# Calculated values of surface energy and mean nearest-neighbour distance across films that contain indium

Using PET-OMAD-S+D3(BJ) as implemented in UPET, we computed the surface energy and mean nearest-neighbour distance of 10 films that contain indium. The table below summarizes these values.

| crystal | crystal structure | film | surface energy (J/m²) | mean nearest-neighbour distance (Å) |
|---|---|---|---|---|
| Sc3InN4(010) | C2/m | 8.0 Å | 3.197 | 2.131 |
| Ga2InN3(100) | Cmc2_1 | 5.0 Å | 2.151 | 1.902 |
| GaInN2(11-20) | P3m1 | 8.5 Å | 1.752 | 1.953 |
| ScInN2(110) | P4/mmm | 4.5 Å | 1.524 | 2.175 |
| Al2InP3(010) | Imm2 | 5.9 Å | 1.295 | 2.363 |
| AlInP2(100) | Pmn2_1 | 8.0 Å | 1.011 | 2.373 |
| Al3In2As4P(010) | Imm2 | 6.2 Å | 1.001 | 2.464 |
| SrIn2P2(11-20) | P6_3/mmc | 4.1 Å | 0.952 | 2.579 |
| In5SbAs4(11-20) | R3m | 4.4 Å | 0.647 | 2.617 |
| In2S3(0001) | R-3c | 11.7 Å | 0.415 | 2.545 |

- Of all the entries, Sc3InN4(010) reaches the highest surface energy, 3.197 J/m², whereas In2S3(0001) shows the lowest, 0.415 J/m².
- In general, the surface energy is lower where the mean nearest-neighbour distance is larger, although the trend is not strict.
- Compare Sc3InN4(010) with Ga2InN3(100). The mean nearest-neighbour distance is larger for Sc3InN4(010) (2.131 Å against 1.902 Å), but the surface energy of Sc3InN4(010) is higher (3.197 J/m² against 2.151 J/m²).